## Crystals of three elements: mean nearest-neighbour distance, shear modulus and transverse speed of sound

For 10 crystals of three elements, the mean nearest-neighbour distance, shear modulus and transverse speed of sound were calculated with SevenNet-0 using SevenNet, and the results are collected below. Unlike the other columns, the mean atomic mass is not computed but simply read off from the formula.

| crystal | structure | mean atomic mass (u) | mean nearest-neighbour distance (Å) | shear modulus (GPa) | transverse speed of sound (km/s) |
|---|---|---|---|---|---|
| NaAgF3 | cubic perovskite | 37.6 | 2.3529 | 9 | 1.5 |
| ScInO3 | P2/m | 41.6 | 2.1009 | 33 | 2.4 |
| TiVCo2 | Pmm2 | 54.2 | 2.4858 | 33 | 2.1 |
| AlGa2Co3 | I4/mmm | 57.2 | 2.4851 | 63 | 2.8 |
| Ge3Se4O2 | P1 | 62.9 | 2.0732 | 12 | 1.7 |
| AlIn5P6 | Cm | 65.6 | 2.5094 | 29 | 2.6 |
| Ga2Ni2Sn | P4/mbm | 75.1 | 2.5881 | 21 | 1.6 |
| Sr2SbF | P4/mmm | 79.0 | 2.8110 | 16 | 1.9 |
| HfZn3Ga3 | R-3m | 83.4 | 2.8032 | 29 | 2.0 |
| Zn6Te5Se | C2/m | 92.4 | 2.7853 | 18 | 1.6 |

AlGa2Co3 has the highest shear modulus in the table, at 63 GPa, and NaAgF3 the lowest, at 9 GPa. As a rule, the transverse speed of sound and the shear modulus go up together here, though not in every case. AlIn5P6 and TiVCo2 go against this: AlIn5P6 has a transverse speed of sound of 2.6 km/s and TiVCo2 one of 2.1 km/s, but the shear modulus is 29 GPa for AlIn5P6 and 33 GPa for TiVCo2, so that of AlIn5P6 is lower. On average, the shear modulus comes to 38 GPa for the 3 crystals that contain gallium and to 21 GPa for the remaining ones.